**Calculated work function, mean nearest-neighbour distance and surface energy of films with (110) faces that contain silver**

We calculated the work function, mean nearest-neighbour distance and surface energy for 17 films with (110) faces that contain silver and collected the results in the table below. The method was PBEsol, and the program was VASP.

| crystal | crystal structure | film | work function (eV) | mean nearest-neighbour distance (Å) | surface energy (J/m²) |
|---|---|---|---|---|---|
| YAg(110) | CsCl type | 12.7 Å | 3.381 | 3.020 | 1.119 |
| CdAg(110) | CsCl type | 4.7 Å | 4.232 | 2.873 | 0.820 |
| CdAgSb(110) | half-Heusler | 9.3 Å | 4.396 | 2.802 | 0.591 |
| LiCdAg2(110) | Heusler | 4.6 Å | 3.770 | 2.802 | 0.804 |
| MgAg(110) | CsCl type | 7.0 Å | 4.017 | 2.798 | 0.983 |
| TiAg(110) | P4/nmm | 6.1 Å | 4.116 | 2.767 | 1.824 |
| PrScZnAg(110) | P4mm | 4.7 Å | 3.670 | 2.765 | 1.096 |
| Mg2AgPt(110) | P4/mmm | 4.4 Å | 3.763 | 2.715 | 1.138 |
| MgAgSb(110) | half-Heusler | 4.6 Å | 3.946 | 2.690 | 0.696 |
| Zn2AgAu(110) | Heusler | 4.4 Å | 4.521 | 2.681 | 0.964 |
| AgW4(110) | I4/mmm | 6.8 Å | 5.036 | 2.638 | 2.762 |
| Al2CuAg(110) | P4mm | 7.9 Å | 4.401 | 2.616 | 1.188 |
| NiAg3(110) | P4/mmm | 4.0 Å | 4.808 | 2.574 | 1.344 |
| Al5NiAg2(110) | Pmm2 | 4.7 Å | 4.465 | 2.567 | 0.819 |
| AlCu2Ag2(110) | I4mm | 4.2 Å | 4.613 | 2.513 | 1.268 |
| CoCuAg2(110) | P4mm | 5.8 Å | 4.481 | 2.504 | 1.404 |
| Al2NiAgRu(110) | I4mm | 8.4 Å | 4.772 | 2.478 | 1.901 |

- Next we compared the mean nearest-neighbour distance with the work function. Crystals with a larger mean nearest-neighbour distance mostly had a smaller work function, though not in every case.
- The trend breaks for CdAg(110) and PrScZnAg(110). Although the mean nearest-neighbour distance of CdAg(110) is larger (2.873 Å, compared with 2.765 Å for PrScZnAg(110)), the work function of CdAg(110) is larger (4.232 eV, compared with 3.670 eV).
- The largest work function in the table belonged to AgW4(110), with 5.036 eV, and the smallest to YAg(110), with 3.381 eV.
- The mean work function was 4.682 eV for the 3 crystals that contain nickel and 4.167 eV for all the others.